### Crystals that contain oxygen: maximum atomic spin moment and effective hole mass

This table holds maximum atomic spin moment and effective hole mass for 13 crystals that contain oxygen. The values come from PBE+U calculations run in SIESTA 5.4.2. Before these calculations, the structures were relaxed with PBEsol.

| crystal | structure | max. spin moment of an atom (μB) | hole mass (mₑ) |
|---|---|---|---|
| La2ScFeO6 | R-3 | 4.104 | 1.1 |
| MnNiO3 | R-3 | 2.925 | 1.3 |
| TiMn2MoO7 | Cm | 4.508 | 1.4 |
| Mn2MoSiO7 | Cm | 4.519 | 1.5 |
| GaFeAs2O6 | R3 | 4.163 | 1.5 |
| LaScFeBiO6 | R3 | 4.102 | 1.5 |
| Cu2SeSO8 | Amm2 | 0.752 | 1.5 |
| MgCr2NiO8 | C2/m | 1.671 | 1.6 |
| GaFeBi2O6 | R3 | 4.139 | 1.7 |
| KHf2FeO6 | Amm2 | 4.163 | 1.8 |
| TiFe2PbO6 | R3 | 4.107 | 1.8 |
| Ta2FeBiO8 | Cm | 4.224 | 2.0 |
| RbLiMn3O6 | C2 | 3.808 | 2.1 |

Sorting the crystals by effective hole mass leaves the maximum atomic spin moments without a clear trend. A mean maximum atomic spin moment of 4.143 μB holds for the 7 crystals that contain iron, compared with 3.030 μB for the others.